# Point defects in crystals that contain thallium: computed substitution energy and gap between filled and empty levels

Below are the substitution energy and gap between filled and empty levels of 6 point defects in crystals that contain thallium. These were computed, not measured. We used r2SCAN as run in GPAW.

\begin{tabular}{lrrrr}
\hline
crystal & crystal structure & defect & substitution energy (eV) & gap between filled and empty levels (eV) \\
\hline
TlS & I4/mcm & Cd-doped, cell of 32 atoms & -0.227 & 0.00 \\
VTl3Se4 & I-43m & Te-doped, cell of 32 atoms & 0.583 & 1.66 \\
GaTlTe2 & I4/mcm & Ge-doped, cell of 32 atoms & 1.302 & 0.00 \\
AlTlS2 & P6\_3/mmc & In-doped, cell of 32 atoms & 1.327 & 0.42 \\
InTlSe2 & I4/mcm & Sn-doped, cell of 32 atoms & 1.412 & 0.00 \\
TlCl & Cmcm & Te-doped, cell of 24 atoms & 2.825 & 0.19 \\
\hline
\end{tabular}

In these crystals, the substitution energy did not follow the gap between filled and empty levels in any clear way.